# Mean nearest-neighbour distance and surface energy of films with (110) faces

Below are mean nearest-neighbour distance and surface energy for 11 films with (110) faces. These are calculated values, obtained with SevenNet-0 in SevenNet 0.13.0.

| crystal | crystal structure | film | mean nearest-neighbour distance (Å) | surface energy (J/m²) |
|---|---|---|---|---|
| AlGaCoRu(110) | P4mm | 4.2 Å | 2.47 | 1.838 |
| In(110) | bcc | 16.2 Å | 3.24 | 0.224 |
| TiNiWMo(110) | F-43m | 8.7 Å | 2.54 | 2.143 |
| MnFeCo2(110) | P4mm | 5.1 Å | 2.39 | 2.048 |
| Li2S(110) | antifluorite | 4.0 Å | 2.38 | 0.412 |
| LiAg(110) | CsCl type | 11.1 Å | 2.71 | 0.530 |
| SrF2(110) | fluorite | 8.2 Å | 2.45 | 0.607 |
| ZrN(110) | rock salt | 4.8 Å | 2.22 | 2.307 |
| AlRu(110) | CsCl type | 6.3 Å | 2.53 | 2.407 |
| NiPt(110) | P4/mmm | 7.6 Å | 2.58 | 2.113 |
| Y2Si2O7(110) | C2/m | 5.4 Å | 1.75 | 1.065 |

In(110) has the largest mean nearest-neighbour distance in the table, at 3.24 Å. Y2Si2O7(110) has the smallest, at 1.75 Å. No clear link between the mean nearest-neighbour distance and the surface energy is seen here. With 2.39 Å and 2.38 Å, the mean nearest-neighbour distances of MnFeCo2(110) and Li2S(110) nearly match. Their surface energies, 2.048 J/m² and 0.412 J/m², do not.